## Calculated values for crystals that contain carbon, density of states near the Fermi level, mean nearest-neighbour distance and density

For 8 crystals that contain carbon we calculated the density of states near the Fermi level, mean nearest-neighbour distance and density with PBEsol, using VASP. The results are collected in the table below. The mean atomic mass is listed for reference only. It is taken from the formula and was not calculated.

| crystal | structure | DOS within 0.2 eV of the Fermi level (states/eV per atom) | mean atomic mass (u) | mean nearest-neighbour distance (Å) | density (g/cm³) |
|---|---|---|---|---|---|
| NbSiC2 | P6_3mc | 0.417 | 36 | 1.953 | 4.9 |
| Si4C | I-4m2 | 0.108 | 25 | 2.117 | 2.6 |
| VW2CN2 | Amm2 | 0.341 | 76 | 2.133 | 13.1 |
| ScReC2 | P6_3/mmc | 0.055 | 64 | 2.171 | 10.0 |
| W3Mo2C5 | Cm | 0.176 | 80 | 2.185 | 13.0 |
| GeSn4C3 | P-4m2 | 0.178 | 73 | 2.259 | 6.5 |
| Zr2Hf2CN3 | P-6m2 | 0.258 | 74 | 2.277 | 10.0 |
| K6SeC | R-3m | 0.779 | 41 | 3.048 | 1.6 |

Sorting by density and by mean atomic mass gives broadly similar orders, since crystals with a higher density tend to have a higher mean atomic mass. A counterexample: NbSiC2 (density 4.9 g/cm³, mean atomic mass 36 u) and K6SeC (density 1.6 g/cm³, mean atomic mass 41 u). The density of NbSiC2 is higher, yet its mean atomic mass is lower. K6SeC has heavier atoms than NbSiC2, yet it is less dense. This follows from the volume per atom, 43.2 Å³ for K6SeC against 12.2 Å³ for NbSiC2, because density is mean atomic mass divided by volume per atom. The density spans a range from 1.6 g/cm³ for K6SeC up to 13.1 g/cm³ for VW2CN2.